For 8 crystals of space group Pm-3m that contain boron, elastic constant C12, mean nearest-neighbour distance, elastic constant C11 and Grüneisen parameter were computed at the PBEsol level with Quantum ESPRESSO, as listed below.

```
crystal  C12 (GPa)  mean nearest-neighbour distance (Å)  C11 (GPa)  Grüneisen parameter at 300 K
YRh3B       112.62                               2.2472     384.36                           1.8
LaB6         26.43                               1.8473     487.94                           1.2
Sc3PbB       27.60                               2.5044     199.71                           1.3
BaB6         27.92                               1.9342     400.69                           1.0
Ti3AlB       41.63                               2.2904     330.15                           1.2
Sc3InB       39.37                               2.5090     168.67                           1.2
Sc3TlB       37.33                               2.5065     171.76                           1.3
Sc3SnB       28.88                               2.4900     208.56                           1.3
```

The mean nearest-neighbour distance ranges from 1.8473 Å for LaB6 to 2.5090 Å for Sc3InB. The order by elastic constant C11 is the exact reverse of the order by mean nearest-neighbour distance.